For each of 9 crystals that contain bismuth, the table gives the Poisson's ratio, Young's modulus and transverse speed of sound as calculated with PET-OMAD-S in UPET.

```
crystal      structure  Poisson's ratio  Young's modulus (GPa)  transverse speed of sound (km/s)
Sr2Bi           I4/mmm           0.1934                   47.5                              1.88
ScBiS2            C2/c           0.3565                   54.3                              1.90
LiIn2BiSe2       I-4m2           0.3630                   26.6                              1.31
BaMg2BiAs         C2/m           0.2202                   64.9                              2.25
NaBiS2            Cmmm           0.2466                   65.8                              2.24
Cu2BiSbS4       Pmn2_1           0.3075                   66.3                              2.07
Ga3InBi2SbP         Cm           0.3090                   53.8                              1.79
AlInBi2           R-3m           0.3486                   43.1                              1.38
NiBiSe           P2_13           0.3033                  111.6                              2.08
```

Where the Poisson's ratio is higher, the transverse speed of sound is mostly lower. NiBiSe does not follow this: its Poisson's ratio is higher than that of Sr2Bi (0.3033 against 0.1934), yet its transverse speed of sound is higher (2.08 km/s against 1.88 km/s). The mean Poisson's ratio is 0.3402 for the 3 crystals that contain indium and 0.2712 for all other crystals in the table.